For 7 cobalt-doped crystals, the density of states near the Fermi level and substitution energy were calculated at the PBEsol level using Quantum ESPRESSO 7.5. The results are collected in the following table.

```
crystal   crystal structure                                                                defect  DOS within 0.4 eV of the Fermi level (states/eV per atom)  substitution energy (eV)
SiSn                   P3m1                                            Co-doped, cell of 24 atoms                                                      0.313                      1.19
NiAs2                  Pnnm                                            Co-doped, cell of 24 atoms                                                      0.342                     −0.20
Al4CuPt              P4/mmm                                            Co-doped, cell of 24 atoms                                                      0.401                     −0.28
Cd3Pd            Cu3Au type                                            Co-doped, cell of 32 atoms                                                      0.404                      1.95
TaAlNiAg              F-43m                                            Co-doped, cell of 32 atoms                                                      0.513                      0.01
NiTe              NiAs type  Co-doped, +0.5% biaxial strain in the (0001) plane, cell of 32 atoms                                                      0.651                      0.26
IrMo3                 Pm-3n                                            Co-doped, cell of 32 atoms                                                      1.072                      0.66
```

At one end of the substitution energy range stands Co-doped Cd3Pd with 1.95 eV. At the other end stands Co-doped Al4CuPt with −0.28 eV. The density of states near the Fermi level and the substitution energy show no clear relation in this table. For the 3 entries that contain nickel, the substitution energy averages 0.02 eV. For all other entries it averages 0.88 eV. With density of states near the Fermi level values of 0.401 states/eV per atom and 0.404 states/eV per atom, Co-doped Al4CuPt and Co-doped Cd3Pd are almost equal in this respect. Their substitution energies, −0.28 eV and 1.95 eV, differ clearly.